Using Quantum ESPRESSO 7.5 with PBE+D2, we computed the electron affinity, minimum direct gap and ionisation energy for a set of 13 single layers, listed in the table that follows. The crystal structures were relaxed beforehand with PBE+D3(BJ).

| crystal | electron affinity (eV) | minimum direct gap (eV) | ionisation energy (eV) |
|---|---|---|---|
| MgBr2 | 2.48 | 4.847 | 7.33 |
| Nb2O5 | 6.32 | 2.992 | 9.28 |
| As2S3 | 3.46 | 2.189 | 5.61 |
| ZrNCl | 4.76 | 2.149 | 6.68 |
| ZrBrN | 4.56 | 1.853 | 6.41 |
| SnS2 | 5.19 | 1.837 | 6.76 |
| MoS2 | 4.13 | 1.783 | 5.92 |
| InTe | 3.88 | 1.651 | 5.47 |
| MoSe2 | 3.74 | 1.557 | 5.30 |
| GaGeTe | 4.06 | 0.996 | 5.01 |
| Sc2Te3 | 4.76 | 0.994 | 5.15 |
| NbIBrO | 4.74 | 0.990 | 5.54 |
| Sb2Se3 | 4.35 | 0.860 | 5.17 |

Crystals with a larger minimum direct gap mostly have a higher ionisation energy as well, though the trend is not strict. Not every crystal fits, though. As2S3 has a minimum direct gap of 2.189 eV against 1.837 eV for SnS2, but its ionisation energy, at 5.61 eV, is lower than the 6.76 eV of SnS2. We also see an exception in MoSe2 compared with NbIBrO. At 1.557 eV, MoSe2 has a larger minimum direct gap than NbIBrO (0.990 eV), but a lower ionisation energy (5.30 eV against 5.54 eV). Splitting the table helps here: crystals that contain tellurium (3 of them) average 5.21 eV in ionisation energy, the remaining ones 6.40 eV. Nb2O5 stands out with the highest ionisation energy in the table (9.28 eV), and GaGeTe has the lowest ionisation energy (5.01 eV).